**Computed Debye temperature, effective hole mass and elastic constant C44 for crystals of three elements**

In the following table, 7 crystals of three elements are compared by their Debye temperature, effective hole mass and elastic constant C44, as calculated with r2SCAN in the unnamed code. Values of the mean atomic mass come from the chemical formula alone and are not outputs of the calculations.

```
crystal                mean atomic mass (u)  elastic Debye temperature (K)  hole mass (mₑ)  C44 (GPa)
Zn2HgTe3 (P6_3mc)                    119.02                          186.4           0.180         17
ScPdSb (half-Heusler)                 91.05                          320.3           0.265         60
SrCaTe2 (P4/mmm)                      95.72                          232.4           0.365         18
MgWN2 (P6_3/mmc)                      59.04                          708.8           0.370        185
CaMgGe (half-Heusler)                 45.67                          366.1           0.999         26
Lu3GaO6 (R-3)                         69.06                          405.7           2.033         69
AlInO3 (R3c)                          37.96                          638.7           2.753         98
```

Across the table, the elastic constant C44 is usually higher where the Debye temperature is higher. Compared with ScPdSb, CaMgGe has a higher Debye temperature (366.1 K versus 320.3 K) but a lower elastic constant C44 (26 GPa versus 60 GPa), contrary to the general pattern. Of the crystals listed, MgWN2 has the highest elastic constant C44, at 185 GPa, and Zn2HgTe3 has the lowest, at 17 GPa.